### Table of refractive index and heat capacity at 300 K for a set of crystals that contain aluminium

The following table gives calculated values for 11 crystals that contain aluminium. The refractive index and heat capacity at 300 K were computed with PBEsol, and all runs were performed with VASP.

\begin{tabular}{lrr}
\hline
crystal & long-wavelength refractive index & isobaric heat capacity at 300 K (J/(K·mol of atoms)) \\
\hline
AlInO3 (R3c) & 2.05 & 18 \\
AlB2N3 (Cmc2\_1) & 2.18 & 11 \\
Al3BN4 (P-43m) & 2.21 & 14 \\
Al2InCu3O6 (C2/m) & 2.36 & 19 \\
Al6AsN5 (P31m) & 2.43 & 17 \\
Al6P5N (P31m) & 2.91 & 20 \\
Al3AsP2 (P3m1) & 2.95 & 21 \\
GaAlP2 (P3m1) & 3.07 & 21 \\
Al2InAsP2 (I-4m2) & 3.09 & 22 \\
AlGaInP3 (Imm2) & 3.16 & 22 \\
AlGa2InP4 (P-4m2) & 3.20 & 22 \\
\hline
\end{tabular}

For the 6 entries that contain phosphorus, the mean heat capacity at 300 K amounts to 21 J/(K·mol of atoms), as against 16 J/(K·mol of atoms) for the remainder. Where the heat capacity at 300 K is higher, the refractive index is usually higher too. The comparison of AlInO3 with Al3BN4 runs against this tendency. Although the heat capacity at 300 K of AlInO3 is higher, at 18 J/(K·mol of atoms) compared with 14 J/(K·mol of atoms), its refractive index of 2.05 is lower than the 2.21 of Al3BN4.